Using PBE as implemented in CP2K 2026.2, we computed the density of states near the Fermi level and work function of 18 films with (001) faces. The table below summarizes these values.

```
crystal       crystal structure                     film  DOS within 0.2 eV of the Fermi level (states/eV per atom)  work function (eV)
Pt(001)                     fcc                   17.9 Å                                                       1.94                5.64
TaW2(001)                  Fmmm                    6.8 Å                                                       0.94                4.96
NiSi(001)                 P2_13                    9.0 Å                                                       0.34                4.78
PdRh2(001)                    –  12 Å, Pd at the surface                                                       1.72                4.75
WB(001)                    Cmcm                    6.2 Å                                                       0.60                4.58
ZrSi2(001)                 Cmcm                    7.4 Å                                                       0.41                4.48
HfGe2(001)                 Cmcm                    3.8 Å                                                       0.65                4.32
HfC(001)              rock salt                   20.9 Å                                                       0.11                4.31
ReMo2(001)                 Fmmm                    6.6 Å                                                       1.19                4.28
TiAl2(001)                    –  12 Å, Al at the surface                                                       0.47                4.22
VB(001)                    Cmcm                    8.9 Å                                                       0.45                4.01
Mo(001)                     bcc                    4.7 Å                                                       2.17                3.98
NbC(001)              rock salt                   13.4 Å                                                       0.34                3.93
TaNb2C3(001)               Immm                   14.3 Å                                                       0.40                3.82
ZrSi(001)                  Cmcm                    9.4 Å                                                       0.32                3.63
Nb(001)                       –  12 Å, Nb at the surface                                                       1.30                3.47
Ti2N(001)                rutile                    7.5 Å                                                       0.93                2.89
YO(001)               rock salt                   14.5 Å                                                       0.37                2.82
```

No clear connection between the work function and the density of states near the Fermi level emerges from these values. Of all the entries, Pt(001) reaches the largest work function, 5.64 eV, whereas YO(001) shows the smallest, 2.82 eV. With an almost equal work function, 4.31 eV for HfC(001) and 4.28 eV for ReMo2(001), the two crystals still differ clearly in their density of states near the Fermi level: 0.11 states/eV per atom against 1.19 states/eV per atom.